This table lists the gap between filled and empty levels and maximum atomic spin moment of 10 aluminium vacancies in crystals that contain nitrogen. We calculate all values with PBEsol in the unnamed code.

| crystal | crystal structure | defect | gap between filled and empty levels (eV) | max. spin moment of an atom (μB) |
|---|---|---|---|---|
| AlN | – | Al vacancy, sheet, cell of 31 atoms | 0.0 | 0.577 |
| ScAl3Ga2N6 | Cm | Al vacancy (site 1 of 3), cell of 35 atoms | 0.3 | 0.518 |
| ScAl2GaN4 | Pm | Al vacancy (site 2 of 2), cell of 31 atoms | 0.4 | 0.514 |
| Al4GaIn7N12 | P3m1 | Al vacancy (site 1 of 2), cell of 23 atoms | 0.0 | 0.511 |
| Ta3Al3N8 | Pm | Al vacancy (site 3 of 3), cell of 41 atoms | 0.0 | 0.489 |
| Al4GaInN6 | Cm | Al vacancy (site 1 of 4), cell of 23 atoms | 0.0 | 0.479 |
| AlGa2N3 | Imm2 | Al vacancy, cell of 29 atoms | 0.4 | 0.447 |
| Al2GaN3 | Cmc2_1 | Al vacancy (site 1 of 2), cell of 47 atoms | 0.5 | 0.445 |
| Mg3Al2N4 | C2/c | Al vacancy, cell of 35 atoms | 0.0 | 0.284 |
| ScAlN2 | P4/mmm | Al vacancy, cell of 31 atoms | 0.0 | 0.075 |

The Al vacancy in AlN has the largest maximum atomic spin moment in the table, at 0.577 μB, and the Al vacancy in ScAlN2 has the smallest, at 0.075 μB. Knowing the gap between filled and empty levels of a crystal here tells little about its maximum atomic spin moment. The mean maximum atomic spin moment is 0.486 μB among the 6 crystals that contain gallium and 0.356 μB among the others.